# Calculated volume per atom, band gap and bulk modulus of crystals that contain cadmium

The following table contains the volume per atom, band gap and bulk modulus of 10 crystals that contain cadmium. These values were obtained by calculation with vdW-DF-cx, run in SIESTA.

| crystal | volume per atom (Å³) | band gap (eV) | bulk modulus (GPa) |
|---|---|---|---|
| Sc3CdC (Pm-3m) | 18.44 | 0.0 | 99.69 |
| Cd6Mo (Fm-3m) | 21.02 | 0.0 | 85.40 |
| SrCdSnH2 (P3m1) | 18.61 | 0.0 | 44.62 |
| MgSc6CdC2 (Fm-3m) | 18.85 | 0.0 | 93.29 |
| RbCdSb (P4/nmm) | 33.69 | 0.0 | 25.11 |
| Cd2AgAu (Heusler) | 18.36 | 0.0 | 111.49 |
| In2CdTe4 (I-4) | 34.61 | 0.7 | 26.99 |
| ZnCdSe2 (P3m1) | 26.02 | 0.8 | 56.56 |
| CdS (P6_3mc) | 24.80 | 1.2 | 66.44 |
| CdZnS2 (P3m1) | 22.51 | 1.5 | 68.01 |

The highest bulk modulus in the table was that of Cd2AgAu (111.49 GPa), and the lowest was that of RbCdSb (25.11 GPa). Crystals with a higher bulk modulus tended to have a smaller volume per atom. This tendency did not hold for CdZnS2 and SrCdSnH2. Although CdZnS2 had the higher bulk modulus (68.01 GPa against 44.62 GPa), its volume per atom of 22.51 Å³ was larger than the 18.61 Å³ of SrCdSnH2.